Below are surface energy, density of states near the Fermi level and work function for 10 films that contain platinum. The values were computed with PBE, using GPAW.

| crystal | crystal structure | film | surface energy (J/m²) | DOS within 0.2 eV of the Fermi level (states/eV per atom) | work function (eV) |
|---|---|---|---|---|---|
| PtMo(100) | Pmma | 6.7 Å | 2.311 | 1.2 | 5.112 |
| NiPt(11-20) | R-3m | 6.8 Å | 1.971 | 1.6 | 4.794 |
| Cu4Pt(001) | Immm | 6.6 Å | 1.641 | 0.5 | 4.433 |
| PtGe2(100) | Pnnm | 8.7 Å | 1.388 | 0.6 | 4.760 |
| Pt2Rh(0001) | CdI2 type | 13.6 Å | 1.371 | 2.1 | 5.557 |
| PtGe(100) | Pnma | 5.8 Å | 1.226 | 0.6 | 4.859 |
| ZrPtSi2(100) | Pmn2_1 | 6.1 Å | 1.183 | 0.5 | 4.260 |
| PtSb(11-20) | NiAs type | 6.3 Å | 0.794 | 0.6 | 4.720 |
| PtBi2(10-10) | P31m | 5.8 Å | 0.634 | 0.7 | 4.241 |
| PtPb(10-10) | NiAs type | 3.8 Å | 0.625 | 0.7 | 4.065 |

The highest surface energy belongs to PtMo(100), at 2.311 J/m². The lowest belongs to PtPb(10-10), at 0.625 J/m². Work function and surface energy tend to rise together: where work function is larger, surface energy is mostly higher. Against the tendency: work function 5.557 eV for Pt2Rh(0001) and 4.794 eV for NiPt(11-20), surface energy 1.371 J/m² and 1.971 J/m². The surface energy of Pt2Rh(0001) is thus lower despite its larger work function. The same departure occurs for PtGe(100) relative to Cu4Pt(001): with work function at 4.859 eV against 4.433 eV, the surface energy of PtGe(100) is lower, at 1.226 J/m² against 1.641 J/m².